So far, 12 crystals of space group Imma have been calculated with PBE in the unnamed code, and their density and volume per atom are listed in the table. Only the mean atomic mass does not come from the calculations, since it follows directly from the formula.

| crystal | density (g/cm³) | volume per atom (Å³) | mean atomic mass (u) |
|---|---|---|---|
| KAg | 3.559 | 34.3 | 73.5 |
| Si2O | 2.116 | 18.9 | 24.1 |
| SiSe3 | 4.518 | 24.4 | 66.2 |
| P | 3.213 | 16.0 | 31.0 |
| HfPt2 | 16.883 | 18.6 | 189.6 |
| CO2 | 2.157 | 11.3 | 14.7 |
| NbSnSe4 | 5.378 | 27.1 | 87.9 |
| SiO | 2.111 | 17.3 | 22.0 |
| SiC2 | 2.734 | 10.6 | 17.4 |
| Si | 2.280 | 20.5 | 28.1 |
| Si2Ge | 3.325 | 21.4 | 42.9 |
| SiO2 | 1.749 | 19.0 | 20.0 |

The largest volume per atom in the table belongs to KAg, at 34.3 Å³, and the smallest to SiC2, at 10.6 Å³. Crystals with a higher mean atomic mass mostly have a larger volume per atom as well, though not in every case. For P and SiO2, things go the other way: P leads in mean atomic mass with 31.0 u against 20.0 u, but its volume per atom is smaller, at 16.0 Å³ compared with 19.0 Å³. In the comparison of HfPt2 with Si2Ge, we found a further exception. Here HfPt2 has the higher mean atomic mass (189.6 u versus 42.9 u for Si2Ge), and still its volume per atom is smaller (18.6 Å³ versus 21.4 Å³).